# Change in volume per atom and distance to the site's neighbours of point defects in crystals that contain cadmium

We report here the change in volume per atom and distance to the site's neighbours of 18 point defects in crystals that contain cadmium, each calculated with MACE-MPA-0 in MACE.

\begin{tabular}{lrrrr}
\hline
crystal & crystal structure & defect & change in volume (\%) & mean distance to neighbours (Å) \\
\hline
Cd3TeSeS & P3m1 & Br-doped, cell of 36 atoms & 2.0 & 3.024 \\
Cd4TeSe3 & P4/mmm & Bi-doped, cell of 32 atoms & 0.1 & 2.996 \\
Mg3Zn2CdS6 & P3m1 & 5.56\% I & 1.9 & 2.901 \\
CdSnS3 & R32 & Bi-doped, cell of 30 atoms & 1.8 & 2.795 \\
CdS & rock salt & 25\% Sb & 3.9 & 2.788 \\
CdTe & zinc blende & 6.25\% Nb & 0.3 & 2.761 \\
CdAs2 & I4\_122 & 25\% Se & 1.2 & 2.705 \\
In2CdTe4 & I-4 & Ga-doped, cell of 35 atoms & -1.4 & 2.698 \\
Mg2CdSe2S & Cmc2\_1 & 25\% As & 2.0 & 2.622 \\
CdCu2SnTe2Se2 & Fmm2 & Zn-doped, cell of 32 atoms & 1.1 & 2.611 \\
ZnCdHg2Te4 & Pmm2 & 25\% As & -5.3 & 2.607 \\
Cr2CdSe4 & spinel & Fe-doped, cell of 28 atoms & -2.4 & 2.483 \\
HgCdSe2 & Pmn2\_1 & 12.5\% Al & -1.0 & 2.458 \\
Zn5CdS6 & R3m & 20\% Al & -0.1 & 2.378 \\
CdSiP2 & I-42d & W-doped, cell of 32 atoms & -2.1 & 2.368 \\
Ga2CdSe4 & I-4 & 25\% Si, −0.5\% biaxial strain in the (001) plane & -1.3 & 2.334 \\
Cr2CdS4 & spinel & 25\% Co & -2.9 & 2.333 \\
CdGeP2 & I-42d & N-doped, cell of 32 atoms & -3.2 & 2.157 \\
\hline
\end{tabular}

Among the crystals listed, the largest change in volume per atom is found for CdS with 25% Sb, at 3.9 %, while ZnCdHg2Te4 with 25% As has the smallest, at -5.3 %. Across the table, distance to the site's neighbours and change in volume per atom broadly rise together. One departure from this trend involves Bi-doped Cd4TeSe3 and Mg2CdSe2S with 25% As: although the distance to the site's neighbours of Bi-doped Cd4TeSe3 is larger (2.996 Å versus 2.622 Å), its change in volume per atom, 0.1 %, is smaller than that of Mg2CdSe2S with 25% As, 2.0 %.